Computed transverse speed of sound and volume per atom of crystals that contain cobalt

This memo covers 16 crystals that contain cobalt. For each, transverse speed of sound and volume per atom were calculated with SevenNet-0, using SevenNet.

| crystal | structure | transverse speed of sound (km/s) | volume per atom (Å³) |
|---|---|---|---|
| Mn2Co3Ni3 | P4mm | 2.37 | 11.175 |
| CoAuSn8 | C222 | 1.07 | 24.603 |
| Na3Ti2CoO6 | C2/m | 3.32 | 10.827 |
| ScTaMnCo | P4mm | 1.72 | 14.389 |
| Fe6Co2Ni3Pt | Pm | 2.32 | 11.765 |
| CoNiRu2 | P-6m2 | 2.28 | 12.488 |
| Co2Cu2AgAuSn2 | Pmmm | 1.51 | 15.528 |
| MnCo2Ni | P3m1 | 3.02 | 10.585 |
| Co3W3Si2Ge | P-6 | 2.18 | 13.075 |
| TaNb2Al7Co2 | Cm | 2.37 | 15.181 |
| Co2Ni3Cu3 | P4mm | 2.35 | 11.155 |
| MnCo2Ni | Pmm2 | 2.46 | 10.913 |
| CoCu | P2/m | 2.30 | 11.381 |
| In2Co3Bi2 | C2/m | 1.71 | 19.232 |
| Ti3Co2PdGe3 | Amm2 | 2.29 | 14.433 |
| CoW7 | C2/m | 1.37 | 15.647 |

Crystals with a higher transverse speed of sound mostly have a smaller volume per atom. An exception: TaNb2Al7Co2 has a higher transverse speed of sound than CoNiRu2 (2.37 km/s, 2.28 km/s), but a larger volume per atom (15.181 Å³, 12.488 Å³). The transverse speed of sound ranges from 1.07 km/s for CoAuSn8 to 3.32 km/s for Na3Ti2CoO6.